This data set holds 12 crystals of three elements with their mean nearest-neighbour distance, minimum direct gap and formation energy, all calculated with r2SCAN using the unnamed plane-wave code.

```
crystal   structure  mean nearest-neighbour distance (Å)  minimum direct gap (eV)  formation energy (eV/atom)
Hf3SnO8       I-42m                                2.029                      4.5                      -3.251
Ba3Ga2O6     I4/mmm                                2.160                      2.0                      -2.541
LuBiO4       I4_1/a                                2.074                      1.2                      -2.177
TaBiO4        P-4m2                                2.123                      1.7                      -2.127
Sc5AlN6       P-3m1                                2.206                      1.6                      -2.027
Cs2Pb2O3       R-3m                                2.472                      1.6                      -1.384
BaAg2O2    I4_1/amd                                2.178                      2.2                      -1.280
SrMg2As2      P-3m1                                2.780                      2.2                      -1.166
Na2HCl         R-3m                                2.596                      4.7                      -1.151
Al2HgS4       P-42m                                2.312                      2.1                      -0.987
Na3VTe4       P-43m                                2.735                      1.4                      -0.685
HgCdTe2         R3m                                2.841                      0.2                      -0.379
```

A higher formation energy tended to go with a larger mean nearest-neighbour distance in this table. Not every pair followed it. Al2HgS4 had a higher formation energy than SrMg2As2 (-0.987 eV/atom against -1.166 eV/atom), but a mean nearest-neighbour distance of 2.312 Å, which was smaller than the 2.780 Å of SrMg2As2. HgCdTe2 came out with the largest mean nearest-neighbour distance (2.841 Å), while Hf3SnO8 had the smallest (2.029 Å).